## Calculated values of Poisson's ratio and formation energy for crystals of four elements

All values in the table below are results of calculations with PBEsol in VASP. They give the Poisson's ratio and formation energy of 10 crystals of four elements.

| crystal | structure | Poisson's ratio | formation energy (eV/atom) |
|---|---|---|---|
| Al2GaPN2 | P3m1 | 0.31 | -0.63 |
| Sc2AlBN4 | P4/mmm | 0.21 | -0.82 |
| HfTiSn2O8 | P-1 | 0.30 | -2.54 |
| Ge4TeSe2S | Pmmm | 0.21 | -0.18 |
| Na2AlCoO4 | C2/m | 0.23 | -2.01 |
| BaTaPO2 | P4/mmm | 0.26 | -2.02 |
| MgZrAlIr | F-43m | 0.31 | -0.65 |
| Cd4Te2SeS | Cm | 0.36 | -0.45 |
| AlGaTeS2 | Pmm2 | 0.21 | -0.71 |
| Ba2TaBiO6 | Fm-3m | 0.31 | -2.61 |

Within this table, the Poisson's ratio and the formation energy show no clear relation. Of all crystals listed, Ge4TeSe2S has the highest formation energy (-0.18 eV/atom) and Ba2TaBiO6 the lowest (-2.61 eV/atom).